### Bulk modulus, lattice parameter b and Poisson's ratio of crystals of space group Pm that contain tellurium

Below are the bulk modulus, lattice parameter b and Poisson's ratio of 10 crystals of space group Pm that contain tellurium. Each value comes from a PET-OMat-S+D3(BJ) calculation carried out in UPET 0.3.1.

```
crystal        bulk modulus (GPa)  b (Å)  Poisson's ratio
Mo2TeSe2S                      57   3.30           0.2454
WMoTeS3                        56   3.24           0.2395
W3MoTe3Se4S                    54   3.35           0.2461
WMoTe2Se2                      50   3.39           0.2501
ScSb3Te5Se                     34   4.18           0.2691
Hf2TeSeS2                      34   3.69           0.2025
GaSb3Te5Se                     33   4.14           0.3192
Sb4Te4SeS                      33   4.20           0.2629
Bi4Sb4TeSe5S6                  32   4.05           0.2764
InBiSb6Te12                    32   4.30           0.2882
```

At 0.3192, the Poisson's ratio of GaSb3Te5Se is the highest in the table. At the other end stands Hf2TeSeS2, whose Poisson's ratio of 0.2025 is the lowest. On the whole, the Poisson's ratio is lower where the bulk modulus is higher, although the rule is not strict. One exception is W3MoTe3Se4S, which has a higher bulk modulus than Hf2TeSeS2 (54 GPa against 34 GPa) but a higher Poisson's ratio (0.2461 against 0.2025). Among the crystals, 5 contain antimony. Their Poisson's ratio averages 0.2832, while that of the others averages 0.2367.